### Table of band gap and density for crystals that contain scandium

For each of 15 crystals that contain scandium, the table gives band gap and density. Values are results of LDA calculations carried out with the unnamed plane-wave code.

```
crystal            band gap (eV)  density (g/cm³)
ScAlGa2S6 (R3)              1.27              3.7
ScN (P6_3/mmc)              0.25              3.8
ScCuAsCl (R3m)              0.00              4.3
ScAlO3 (R-3c)               4.03              4.4
Sc3AlN4 (Pm-3m)             0.21              4.4
SrSc2TiO6 (R32)             2.30              4.5
ScGaO3 (P6_3/mmc)           3.02              5.1
YScAl3GaN6 (C2)             1.64              5.2
ScAlGa2O6 (R3)              3.98              5.3
Sc6GaInN8 (Immm)            0.49              5.4
ScAl3Ga2N6 (C2/m)           2.86              5.4
Sc3InN4 (Pmmm)              0.54              5.7
ScIn3N4 (P3m1)              0.68              6.3
ScGaIn2O6 (R3)              2.60              6.5
Sc3HfCu8 (R3m)              0.00              8.2
```

The highest density in the table belongs to Sc3HfCu8 (8.2 g/cm³), the lowest to ScAlGa2S6 (3.7 g/cm³). Sorting the crystals by density gives no systematic ordering of the band gap.

Averaged over the 4 crystals that contain indium, the density is 6.0 g/cm³, against 4.9 g/cm³ for the remaining crystals. The density of YScAl3GaN6 (5.2 g/cm³) is close to that of ScAlGa2O6 (5.3 g/cm³), while their band gaps differ markedly: 1.64 eV against 3.98 eV. Not all of these crystals are known to be obtainable, and calculations of this kind cannot settle this. Some exist only on paper.